# Effective hole mass and effective electron mass for a set of crystals that contain scandium

For 9 crystals that contain scandium, we calculated the effective hole mass and effective electron mass with r2SCAN as implemented in VASP.

| crystal | structure | hole mass (mₑ) | electron mass (mₑ) |
|---|---|---|---|
| ScAlIn2O6 | R3 | 1.603 | 0.33 |
| ScInB2S6 | R-3 | 0.661 | 0.80 |
| ScInS2 | R-3m | 0.292 | 0.87 |
| Sc3AlN4 | Imm2 | 0.393 | 0.49 |
| ScAlIn2N4 | R-3m | 0.593 | 0.56 |
| Sc3BN4 | P2_1/m | 0.787 | 0.53 |
| Sc2Hg3Sb4 | P-43m | 0.137 | 0.41 |
| Sc4InBN6 | P3m1 | 0.637 | 0.32 |
| Sc2AlN3 | Immm | 0.414 | 0.34 |

Across the table, the effective electron mass spans from 0.32 mₑ for Sc4InBN6 up to 0.87 mₑ for ScInS2. No consistent trend connects the effective electron mass with the effective hole mass in this table.

Not all crystals considered here are necessarily possible to make. Some exist only on paper, and calculations of this kind do not decide the question.